The minimum direct gaps shown for these 6 crystals that contain sulfur are calculated values, obtained with TPSS in VASP. All geometries had first been relaxed with r2SCAN, a different method from the one used here. The mean atomic mass is not a calculated result. It follows directly from the chemical formula.

| crystal | mean atomic mass (u) | minimum direct gap (eV) |
|---|---|---|
| Cd3TeSeS (Imm2) | 96.0 | 0.7 |
| Cd2SeS (I2_12_12_1) | 84.0 | 1.0 |
| Zn8Se5S3 (R3m) | 63.4 | 1.6 |
| RuS2 (Pa-3) | 55.1 | 1.0 |
| MgZn2CdS4 (Amm2) | 49.5 | 2.1 |
| CsCSN (Pnma) | 47.7 | 4.6 |

Crystals with a larger minimum direct gap tend to have a lower mean atomic mass. One pair that goes against it is Zn8Se5S3 and RuS2. Although Zn8Se5S3 has the larger minimum direct gap, 1.6 eV compared with 1.0 eV, its mean atomic mass of 63.4 u is higher than the 55.1 u of RuS2. A mean minimum direct gap of 1.1 eV for the 3 crystals that contain selenium stands against 2.6 eV for all the others.